Table of distance to the site's neighbours and change in volume per atom for point defects in crystals that contain cadmium

This table covers 13 point defects in crystals that contain cadmium. For each, it gives the distance to the site's neighbours and change in volume per atom. We calculated them with PBE in VASP 6.6.1.

```
crystal,crystal structure,defect,mean distance to neighbours (Å),change in volume (%)
Cd4HgS5,R3m,"N-doped, cell of 30 atoms",2.21,-2.980
MgCd2Te2S,Imm2,"25% Al, +2% biaxial strain in the (100) plane",2.50,-2.263
CdO,zinc blende,"Ga-doped, cell of 32 atoms",1.91,-2.085
CdTe,wurtzite,"P-doped, cell of 36 atoms",2.54,-1.964
CdHgSeS,R3m,25% As,2.61,-0.384
Zn3CdO4,R3m,6.25% N,2.02,-0.373
Cd8Te3SeS4,P3m1,12.5% P,2.52,-0.308
Mg3Zn2CdO6,P3m1,"Fe-doped, cell of 36 atoms",1.99,0.227
Cd2SeS,P3m1,"25% As, −2.4% biaxial strain in the (0001) plane",2.62,0.654
Mg2Cd2SeS3,Cmmm,"Br-doped, −1% biaxial strain in the (010) plane, cell of 32 atoms",2.88,0.874
Zn3Cd2S5,R3m,"Tl-doped, cell of 30 atoms",2.70,1.649
Zn3CdS4,P3m1,"Br-doped, cell of 32 atoms",2.77,2.560
ZnCdSeS,P3m1,25% Br,2.74,6.456
```

In most cases, a larger distance to the site's neighbours comes with a larger change in volume per atom. An exception is P-doped CdTe. Its distance to the site's neighbours of 2.54 Å is larger than the 1.99 Å of Fe-doped Mg3Zn2CdO6. Its change in volume per atom of −1.964 % is smaller than the 0.227 % of Fe-doped Mg3Zn2CdO6. We can split the table in two. The 3 crystals that contain oxygen average 1.97 Å in distance to the site's neighbours. The others average 2.61 Å. Of all crystals here, Br-doped Mg2Cd2SeS3 has the largest distance to the site's neighbours, with 2.88 Å. At the other end is Ga-doped CdO, with 1.91 Å. Br-doped Zn3CdS4 and ZnCdSeS with 25% Br match closely in distance to the site's neighbours (2.77 Å, 2.74 Å). Yet the change in volume per atom of Br-doped Zn3CdS4 is 2.560 %, while that of ZnCdSeS with 25% Br is 6.456 %.